Table of effective electron mass and formation energy: crystals of three elements

The table gives effective electron mass and formation energy for 9 crystals of three elements, calculated with r2SCAN in the unnamed code.

| crystal | structure | electron mass (mₑ) | formation energy (eV/atom) |
|---|---|---|---|
| AlIn6Sb7 | R3 | 0.02 | −0.244 |
| CeSnO4 | P4/nmm | 0.34 | −2.572 |
| SrSnO3 | Pnma | 0.36 | −2.484 |
| Si4GeC5 | P3m1 | 0.36 | −0.209 |
| Si4SnC5 | P3m1 | 0.36 | −0.020 |
| Pb2TeO5 | C2/m | 0.60 | −1.130 |
| ZrSi4C5 | P3m1 | 0.70 | −0.205 |
| LiNbS3 | R3c | 0.73 | −1.124 |
| TiSiO4 | F-43m | 3.78 | −3.092 |

The highest formation energy is that of Si4SnC5, at −0.020 eV/atom, and the lowest is that of TiSiO4, at −3.092 eV/atom. Knowing the formation energy of a crystal here says little about its effective electron mass. The 4 crystals that contain oxygen have a mean formation energy of −2.320 eV/atom, the others one of −0.360 eV/atom.